**Point defects in crystals that contain antimony: maximum shift of a host atom and outward shift of the neighbours**

For each of 11 point defects in crystals that contain antimony, the table shows the maximum shift of a host atom and outward shift of the neighbours. These are calculated values (GFN1-xTB, tblite).

| crystal | crystal structure | defect | max. shift of a host atom (Å) | mean outward shift of neighbours (Å) |
|---|---|---|---|---|
| Pt7Sb | Fm-3m | Pt-on-Sb antisite, cell of 32 atoms | 0.03 | 0.0 |
| Al4GaSbAs4 | R3m | Ga-on-Al antisite (site 3 of 4), cell of 40 atoms | 0.10 | 0.1 |
| Ga6SbAs5 | Cm | Sb-on-As antisite (site 3 of 5), cell of 24 atoms | 0.15 | 0.1 |
| Al2Ga3SbAs4 | R3m | Al vacancy (next to 4 As), cell of 29 atoms | 0.29 | −0.1 |
| Al4SbAsP2 | R3m | P-on-Al antisite (next to 1 As and 3 Sb), cell of 32 atoms | 0.42 | 0.2 |
| Al2Ga4SbAs5 | P3m1 | As vacancy (site 1 of 5), cell of 35 atoms | 0.58 | −0.4 |
| Ga8Sb2As3P3 | Pm | P vacancy (site 3 of 3), cell of 31 atoms | 0.65 | −0.4 |
| AlGa3SbAs3 | Pm | Al vacancy, cell of 31 atoms | 0.85 | −0.3 |
| Al3Ga2SbAs4 | R3m | As vacancy (site 1 of 4), cell of 29 atoms | 0.87 | −0.5 |
| Ga5SbAs4 | Cm | As vacancy (site 4 of 4), cell of 29 atoms | 0.98 | −0.3 |
| Al3GaSbAs3 | R3m | Ga vacancy, cell of 31 atoms | 1.08 | −0.4 |

Where the outward shift of the neighbours is larger, the maximum shift of a host atom is usually smaller. The P-on-Al antisite in Al4SbAsP2 and the Pt-on-Sb antisite in Pt7Sb are an exception. The P-on-Al antisite in Al4SbAsP2 has a larger outward shift of the neighbours than the Pt-on-Sb antisite in Pt7Sb (0.2 Å and 0.0 Å), but a larger maximum shift of a host atom (0.42 Å and 0.03 Å).